### Density, minimum direct gap and volume per atom of crystals of space group R3m that contain phosphorus

Using VASP 6.6.1 with LAK, we computed the density, minimum direct gap and volume per atom of 12 crystals of space group R3m that contain phosphorus. The results are listed in the table. The mean atomic mass followed from the formula and was therefore not one of the calculated results.

| crystal | density (g/cm³) | minimum direct gap (eV) | mean atomic mass (u) | volume per atom (Å³) |
|---|---|---|---|---|
| Al2AsP | 3.0 | 3.0 | 40.0 | 22.11 |
| Al3Ga2As2P3 | 3.5 | 2.0 | 46.3 | 21.95 |
| HfZnP2 | 5.4 | 2.0 | 76.5 | 23.59 |
| In2AsP | 4.9 | 0.6 | 83.9 | 28.30 |
| GaAlP2 | 3.1 | 1.7 | 39.7 | 21.30 |
| InBP2 | 4.1 | 0.6 | 46.9 | 18.90 |
| In4As3P | 5.1 | 0.4 | 89.4 | 29.10 |
| B2SbP | 4.8 | 1.8 | 43.6 | 15.23 |
| Al2SbP | 3.4 | 1.0 | 51.7 | 25.45 |
| GaBP2 | 3.6 | 1.7 | 35.6 | 16.30 |
| Ga2AsP | 4.5 | 1.6 | 61.3 | 22.44 |
| NaPCO | 1.7 | 3.4 | 20.5 | 19.63 |

The largest volume per atom in the table was found for In4As3P, at 29.10 Å³, while the smallest volume per atom was that of B2SbP, at 15.23 Å³. When the crystals were compared, those with a higher mean atomic mass mostly also had a larger volume per atom. This did not hold for InBP2 and Al2AsP. The mean atomic mass of InBP2 was higher, 46.9 u against 40.0 u, yet its volume per atom was smaller, 18.90 Å³ against 22.11 Å³. B2SbP and NaPCO likewise went against the tendency. In our results B2SbP showed the higher mean atomic mass (43.6 u versus 20.5 u) together with a smaller volume per atom (15.23 Å³ versus 19.63 Å³). Averaged over the 3 crystals that contain boron, the volume per atom was 16.81 Å³. For the other crystals it was 23.76 Å³. The volume per atom increased steadily along the series Al2AsP 22.11 Å³, Ga2AsP 22.44 Å³, In2AsP 28.30 Å³, in which one element moved down its group.